Table of shear modulus, band gap, Poisson's ratio and effective electron mass for crystals of space group F-43m

The shear modulus, band gap, Poisson's ratio and effective electron mass given here for 10 crystals of space group F-43m are results of PBE calculations carried out with GPAW 26.7.0.

| crystal | shear modulus (GPa) | band gap (eV) | Poisson's ratio | electron mass (mₑ) |
|---|---|---|---|---|
| SiGe5N8 | 174.66 | 1.9 | 0.21 | 0.39 |
| BaSrHfTiO6 | 98.98 | 2.4 | 0.25 | 0.67 |
| MgZnAl4O8 | 98.36 | 4.3 | 0.28 | 0.35 |
| ZnAl4CdO8 | 79.20 | 3.1 | 0.31 | 0.32 |
| MgZnIn4O8 | 58.45 | 1.5 | 0.31 | 0.21 |
| WSBr | 35.47 | 0.9 | 0.25 | 0.73 |
| ZnIn4HgS8 | 23.85 | 0.7 | 0.34 | 0.08 |
| SnSiO4 | 21.99 | 2.8 | 0.40 | 0.46 |
| Y4MgZnSe8 | 20.90 | 0.7 | 0.33 | 0.23 |
| ZrSiO4 | 20.05 | 4.9 | 0.41 | 0.67 |

The Poisson's ratio ranges from 0.21 for SiGe5N8 to 0.41 for ZrSiO4. Crystals with a higher shear modulus tend to have a lower Poisson's ratio. An exception is ZnAl4CdO8: its shear modulus is higher than that of WSBr (79.20 GPa against 35.47 GPa), yet its Poisson's ratio is higher (0.31 against 0.25).